### Product of resistivity and mean free path, lattice parameter a, elastic constant C12 and Drude plasma energy of crystals of the Cu3Au type

This table lists 7 crystals of the Cu3Au type. For each one it gives the product of resistivity and mean free path, lattice parameter a, elastic constant C12 and Drude plasma energy. All values were calculated with PBE in VASP 6.6.1.

| crystal | resistivity × mean free path (×10⁻¹⁶ Ω m²) | a (Å) | C12 (GPa) | Drude plasma energy (eV) |
|---|---|---|---|---|
| VZn3 | 14.62 | 3.8287 | 87.3 | 3.834 |
| CuPt3 | 7.11 | 3.8943 | 188.6 | 6.279 |
| Zn3Au | 8.30 | 3.9608 | 82.2 | 9.149 |
| ZrAl3 | 9.53 | 4.1042 | 65.8 | 6.677 |
| Mg3Sn | 10.90 | 4.4880 | 25.7 | 7.079 |
| YSn3 | 9.39 | 4.7242 | 51.2 | 7.275 |
| LaTl3 | 13.34 | 4.9019 | 34.2 | 5.391 |

Which crystal has the highest elastic constant C12? That's CuPt3, at 188.6 GPa. The lowest belongs to Mg3Sn, at 25.7 GPa. The elastic constant C12 and the lattice parameter a mostly pull in opposite directions. The crystals with the higher elastic constant C12 tend to have the smaller lattice parameter a. But look at CuPt3 and VZn3. CuPt3 has the higher elastic constant C12, 188.6 GPa against 87.3 GPa. Yet its lattice parameter a is larger: 3.8943 Å against 3.8287 Å.